The following table contains calculated values of the volume per atom, formation energy and density for 11 crystals that contain yttrium. The calculations were carried out in VASP with PBE. The mean atomic mass is determined by the formula alone and does not come from the calculations.

```
crystal,structure,volume per atom (Å³),formation energy (eV/atom),mean atomic mass (u),density (g/cm³)
YAlNi,P-62m,18.3,-0.6108,58,5.289
Y2AlIn2N5,Imm2,12.9,-0.6744,50,6.469
YSc2InN4,I4/mmm,12.8,-1.2342,44,5.670
BaYAu2O5,P4/mmm,15.9,-1.4625,78,8.108
YInSeO,Pmm2,28.6,-1.6067,75,4.336
YGaPdO4,I4mm,13.6,-1.7547,47,5.727
YScN2,C2/m,13.2,-1.7672,40,5.098
YSc2N3,P2/m,12.6,-1.7933,37,4.833
KYMo2O6,P-6m2,13.5,-1.8776,42,5.123
BaLi2YO5,P4/mmm,12.4,-2.0003,36,4.746
LaY3O6,Pm,14.5,-3.5037,50,5.745
```

The largest volume per atom in the table is found for YInSeO (28.6 Å³), the smallest for BaLi2YO5 (12.4 Å³). For most entries, a larger volume per atom is accompanied by a higher mean atomic mass. YScN2 and YSc2InN4 run against this tendency. Although YScN2 has the larger volume per atom (13.2 Å³, compared with 12.8 Å³ for YSc2InN4), its mean atomic mass of 40 u is lower than the 44 u of YSc2InN4.